The table lists the maximum gap near the Fermi level and substitution energy of 8 point defects in crystals that contain bismuth, calculated with r2SCAN+D3(BJ) in GPAW.

```
crystal	crystal structure	defect	max. gap near the Fermi level (eV)	substitution energy (eV)
Bi2BrClO2	P4mm	Cd-doped, cell of 24 atoms	2.9	1.83
BiSeI	Pnma	Te-doped, cell of 24 atoms	0.9	1.82
BiSI	Pnma	Se-doped, cell of 24 atoms	1.3	1.81
Bi4As2Se3	P-3m1	Sn-doped, cell of 36 atoms	0.5	1.23
BiSBr	Pnma	Pb-doped, cell of 24 atoms	2.2	0.85
BiI	C2/m	Sn-doped, cell of 24 atoms	0.4	0.84
BiSbTeSe2	Cm	Cl-doped, cell of 30 atoms	0.6	-0.15
BiSb3Te3Se3	R3m	S-doped, cell of 30 atoms	0.4	-0.17
```

With 1.83 eV, Cd-doped Bi2BrClO2 has the highest substitution energy in the table, while S-doped BiSb3Te3Se3 has the lowest, -0.17 eV. Crystals with a larger maximum gap near the Fermi level mostly also have a higher substitution energy.

One exception is Pb-doped BiSBr. Its maximum gap near the Fermi level is larger than that of Te-doped BiSeI (2.2 eV against 0.9 eV), but its substitution energy, 0.85 eV, is lower than that of Te-doped BiSeI, 1.82 eV. Separating the 3 crystals that contain iodine from the others gives mean substitution energies of 1.49 eV and 0.72 eV, respectively. Here the defects carry no charge, and the energies are calculated for atoms exchanged with the pure elements.